The following table gives the maximum zone-centre phonon frequency without LO shift, minimum optical phonon frequency and mean nearest-neighbour distance for 16 crystals of space group Fd-3m. The values are results of PBE calculations run in VASP 6.6.1.

```
crystal   max. phonon at Γ, no LO shift (cm⁻¹)  min. optical phonon at Γ (cm⁻¹)  mean nearest-neighbour distance (Å)
LiTe2O6                                    574                          −171.99                               2.1249
WN2                                       1211                            78.26                               1.8566
Si3N4                                      936                           304.59                               1.8162
NaSb                                       141                          −117.65                               3.3218
SnS2                                       304                            61.94                               2.6019
Sc2Ti2O7                                   795                          −145.45                               1.9992
NaRhO2                                     506                           164.84                               2.1659
Zr3N4                                      760                            71.55                               2.1407
Ge3N4                                      795                           142.57                               1.9446
LiCd                                       313                           111.73                               2.9191
Sn3N4                                      700                            99.94                               2.1465
V2Pb2O7                                    666                          −336.95                               2.0147
TiS2                                       368                           −67.70                               2.4326
LiIn                                       262                           123.63                               2.9868
Sr2Ta2O7                                   831                            48.57                               2.0962
AgPO3                                      779                           −61.02                               1.8744
```

Among the entries, NaSb has the largest mean nearest-neighbour distance, at 3.3218 Å, and Si3N4 has the smallest mean nearest-neighbour distance, at 1.8162 Å. Ordering the crystals by maximum zone-centre phonon frequency without LO shift shows that the mean nearest-neighbour distance mostly runs the other way. Those with a higher maximum zone-centre phonon frequency without LO shift usually have a smaller mean nearest-neighbour distance. The trend does not hold for all pairs. The maximum zone-centre phonon frequency without LO shift of Sr2Ta2O7 is higher than that of AgPO3 (831 cm⁻¹ against 779 cm⁻¹), but its mean nearest-neighbour distance is larger (2.0962 Å against 1.8744 Å). The sequence Si3N4 1.8162 Å, Ge3N4 1.9446 Å, Sn3N4 2.1465 Å follows one element down its group while the other elements stay the same. Over this sequence the mean nearest-neighbour distance goes up at each step.

Negative entries in the phonon frequency table represent imaginary frequencies. Their presence shows that the structure, as given, is not stable.